For 12 selenium vacancies in crystals that contain sulfur, the table gives the outward shift of the neighbours, maximum shift of a host atom and defect formation energy as calculated with SevenNet-0. The calculations were run in SevenNet.

```
crystal     crystal structure                                             defect  mean outward shift of neighbours (Å)  max. shift of a host atom (Å)  defect formation energy (eV)
Ge2Se3S                     –  Se vacancy (site 3 of 3), sheet, cell of 35 atoms                                  0.31                          0.319                         0.002
AlTlSeS                   R3m                       Se vacancy, cell of 27 atoms                                  0.29                          0.394                         0.742
CdPbSeS                   R3m                       Se vacancy, cell of 27 atoms                                  0.13                          0.230                         1.229
Pb3SeS2                 P-3m1                       Se vacancy, cell of 35 atoms                                  0.07                          0.148                         1.341
InCuSeS                  Pmm2                       Se vacancy, cell of 31 atoms                                  0.02                          0.558                         1.723
BaPbSeS                   R3m                       Se vacancy, cell of 27 atoms                                  0.19                          0.253                         1.854
ZnHgSeS                   R3m                       Se vacancy, cell of 27 atoms                                 −0.35                          2.400                         2.041
Al2SeS                      –                Se vacancy, sheet, cell of 35 atoms                                 −0.26                          0.330                         2.064
Cd5HgSe5S                  R3         Se vacancy (site 3 of 3), cell of 23 atoms                                 −0.47                          1.466                         2.116
BaAl2Se2S2               Cccm                       Se vacancy, cell of 41 atoms                                  0.27                          0.274                         2.926
ZnCdSeS                  P3m1        Se vacancy (next to 4 Zn), cell of 35 atoms                                  0.00                          0.862                         3.385
Zn5Se4S                   R3m         Se vacancy (site 1 of 4), cell of 29 atoms                                 −0.06                          0.668                         3.470
```

- In this table, a larger maximum shift of a host atom mostly goes along with a smaller outward shift of the neighbours.
- One exception is the Se vacancy in Ge2Se3S compared with the Se vacancy in Pb3SeS2: its maximum shift of a host atom is larger, 0.319 Å against 0.148 Å, but its outward shift of the neighbours of 0.31 Å is larger than the 0.07 Å of the Se vacancy in Pb3SeS2.
- Looking at the maximum shift of a host atom column, the Se vacancy in ZnHgSeS comes out on top with 2.400 Å and the Se vacancy in Pb3SeS2 at the bottom with 0.148 Å.